The table lists density of states near the Fermi level and work function for 6 films that contain yttrium, all calculated with LDA in SIESTA 5.4.2. Relaxation of the structures was done separately, with r2SCAN, ahead of these runs.

```
crystal,crystal structure,film,DOS within 0.2 eV of the Fermi level (states/eV per atom),work function (eV)
YRh2Si2(100),I4/mmm,6.0 Å,0.637,4.185
YGa3(111),Cu3Au type,12.2 Å,0.360,3.882
Y4InAgHg2(11-20),R-3m,12.9 Å,1.090,3.172
YNbN2(11-20),P6_3/mmc,4.7 Å,0.577,2.648
YZrN2(11-20),R-3m,13.2 Å,0.277,2.143
Y4HfN5(110),I4/m,10.7 Å,0.165,1.316
```

Of all entries, Y4InAgHg2(11-20) comes out with the highest density of states near the Fermi level (1.090 states/eV per atom) and Y4HfN5(110) with the lowest density of states near the Fermi level (0.165 states/eV per atom). Set side by side, density of states near the Fermi level and work function mostly move in the same direction, a higher density of states near the Fermi level going with a larger work function. Compared with YRh2Si2(100), Y4InAgHg2(11-20) has a higher density of states near the Fermi level, 1.090 states/eV per atom against 0.637 states/eV per atom, and nevertheless a smaller work function, 3.172 eV against 4.185 eV. Those that contain nitrogen, 3 in number, average a density of states near the Fermi level of 0.340 states/eV per atom. For the other crystals the mean is 0.696 states/eV per atom.